**Calculated gap between filled and empty levels and maximum shift of a host atom of point defects in crystals that contain oxygen**

We calculated the gap between filled and empty levels and maximum shift of a host atom of 9 point defects in crystals that contain oxygen with PBE as implemented in CP2K 2026.2, and the values are collected in the table.

```
crystal    crystal structure                                                                  defect  gap between filled and empty levels (eV)  max. shift of a host atom (Å)
Zr2HfTiO8                I-4                               O vacancy (4-fold site), cell of 23 atoms                                     0.582                          0.220
HfTiPb2O6               P4mm                              O vacancy (next to 2 Hf), cell of 29 atoms                                     0.818                          0.505
ZrHfO4                    Pc                                       Li interstitial, cell of 25 atoms                                     0.000                          0.196
HfTi3O8                   Pm                               O vacancy (site 5 of 8), cell of 23 atoms                                     0.488                          0.328
YAuO2               P6_3/mmc  Au vacancy, −1.5% biaxial strain in the (0001) plane, cell of 31 atoms                                     0.000                          0.156
SiGeSn2O8               Immm                                     Si-on-Sn antisite, cell of 24 atoms                                     0.605                          0.218
Si3GeO8                   C2                               O vacancy (site 2 of 4), cell of 23 atoms                                     4.505                          0.836
BaZr2PbO6               Pmm2                               O vacancy (2-fold site), cell of 29 atoms                                     0.883                          0.488
HfSiO4                 F-43m                                     Si-on-Hf antisite, cell of 24 atoms                                     4.589                          0.248
```

With 0.836 Å, the O vacancy in Si3GeO8 showed the largest maximum shift of a host atom of all entries. At the other end, the maximum shift of a host atom of the Au vacancy in YAuO2 was 0.156 Å. Crystals with a larger gap between filled and empty levels generally had a larger maximum shift of a host atom, although the trend was not strict. For the Si-on-Hf antisite in HfSiO4 and the O vacancy in HfTiPb2O6, the relation was reversed: the Si-on-Hf antisite in HfSiO4 had the larger gap between filled and empty levels (4.589 eV, compared with 0.818 eV), yet its maximum shift of a host atom (0.248 Å) was smaller than that of the O vacancy in HfTiPb2O6 (0.505 Å). A further exception was found for the Si-on-Sn antisite in SiGeSn2O8 and the O vacancy in HfTi3O8. Although the gap between filled and empty levels of the Si-on-Sn antisite in SiGeSn2O8 was larger (0.605 eV vs. 0.488 eV), its maximum shift of a host atom of 0.218 Å was smaller than the 0.328 Å of the O vacancy in HfTi3O8. For the O vacancy in Si3GeO8 and the Si-on-Hf antisite in HfSiO4, the gap between filled and empty levels was almost equal, 4.505 eV versus 4.589 eV, while the maximum shift of a host atom was 0.836 Å for the O vacancy in Si3GeO8 and 0.248 Å for the Si-on-Hf antisite in HfSiO4.